The table below lists the change in volume per atom and distance to the site's neighbours of 16 point defects in crystals that contain phosphorus, all of which were calculated with LDA in the unnamed code.

```
crystal      crystal structure                                                               defect  change in volume (%)  mean distance to neighbours (Å)
KMgP                      Cmme  Ca-doped, −4.5% biaxial strain in the (110) plane, cell of 24 atoms                 −0.66                           3.3956
CaMn2AsP                  P3m1                                           Sr-doped, cell of 30 atoms                  1.27                           2.9461
In2AsP                    P3m1                                           Sn-doped, cell of 36 atoms                  0.75                           2.6270
Nb4AsP3                     Cm    Ge-doped, +1% biaxial strain in the (001) plane, cell of 24 atoms                  0.66                           2.5766
GaIn3SbP3                  R3m                                           Cd-doped, cell of 32 atoms                  0.96                           2.5696
Nb4P3C                    P3m1                                                              16.7% S                 −0.09                           2.5585
Al5GaAs3P2N                 Cm                                           Sb-doped, cell of 36 atoms                  2.16                           2.5316
Ru2PS2Br                  P2_1                                           Te-doped, cell of 24 atoms                  1.05                           2.5146
Al2AsP                    P3m1                                           Cd-doped, cell of 48 atoms                  0.68                           2.5044
PdAsP                       Cc                                                             12.5% Ag                  1.10                           2.4420
Ga2AsP                     R3m                                            S-doped, cell of 32 atoms                  0.43                           2.4291
EuRu4P12                  Im-3                                           Os-doped, cell of 34 atoms                  0.20                           2.3364
InPS4                      I-4                                           Si-doped, cell of 48 atoms                 −0.13                           2.1116
Al2Ga4PN5                 P3m1                                           Sn-doped, cell of 48 atoms                  2.20                           2.0994
B7P2N5                     R3m                                                             14.3% Si                  7.07                           2.0592
Ga2BP3                      Cc                                            S-doped, cell of 36 atoms                 −0.15                           1.9871
```

Comparing the change in volume per atom with the distance to the site's neighbours, we find no consistent pattern in these data. Averaged over the 3 crystals that contain nitrogen, the distance to the site's neighbours comes to 2.2301 Å, compared with 2.5384 Å for the others. The calculated distance to the site's neighbours reaches its largest value for Ca-doped KMgP, namely 3.3956 Å, and its smallest for S-doped Ga2BP3, namely 1.9871 Å.